## Data on crystals of space group P6/mmm: volume per atom and density

The volume per atom and density of the 7 crystals of space group P6/mmm in the following table are calculated values, obtained with revPBE+D4 as implemented in VASP. The mean atomic mass listed in the table is not a result of the calculations but follows directly from the chemical formula.

```
crystal  volume per atom (Å³)  mean atomic mass (u)  density (g/cm³)
MgB2                     9.20                  15.3              2.8
TiB2                     8.15                  23.2              4.7
Si                      14.14                  28.1              3.3
ZrB2                     9.93                  37.6              6.3
La2O3                   22.75                  65.2              4.8
HfB2                     9.62                  66.7             11.5
TlBi2                   30.99                 207.4             11.1
```

There is a general tendency for the mean atomic mass to be higher in crystals whose volume per atom is larger. Si and HfB2 go against this: Si has the larger volume per atom of the two (14.14 Å³ against 9.62 Å³), yet its mean atomic mass is lower (28.1 u against 66.7 u). The volume per atom varies without a consistent direction in the series TiB2 8.15 Å³, ZrB2 9.93 Å³, HfB2 9.62 Å³. Averaged over the 4 entries that contain boron, the volume per atom is 9.22 Å³, compared with 22.63 Å³ for the rest. Among the entries, TlBi2 has the largest volume per atom at 30.99 Å³, while TiB2 has the smallest, at 8.15 Å³.